We calculated effective electron mass, energy above the bulk and effective hole mass for 8 single layers with r2SCAN+D4. VASP 6.6.1 was used for all runs. The results are listed below.

```
crystal,electron mass (mₑ),energy above the bulk (J/m²),hole mass (mₑ)
Sb2S3,0.167,0.24,0.79
GaSe,0.167,0.23,2.90
Sb2TeSe2,0.117,0.27,0.64
GaInS2,0.229,0.23,3.49
BiSbTe3,0.110,0.26,0.42
Tl2O,0.141,0.28,0.25
BiTeI,0.206,0.19,0.75
AlSe,0.348,0.18,0.75
```

Where the energy above the bulk is higher, the effective electron mass is mostly smaller. Compare Tl2O with BiSbTe3. The energy above the bulk is 0.28 J/m² for Tl2O and 0.26 J/m² for BiSbTe3. The effective electron mass is 0.141 mₑ for Tl2O and 0.110 mₑ for BiSbTe3, so Tl2O has the larger effective electron mass despite its higher energy above the bulk. Averaged over the 3 crystals that contain antimony, the effective electron mass is 0.131 mₑ. Over the remaining crystals it is 0.218 mₑ.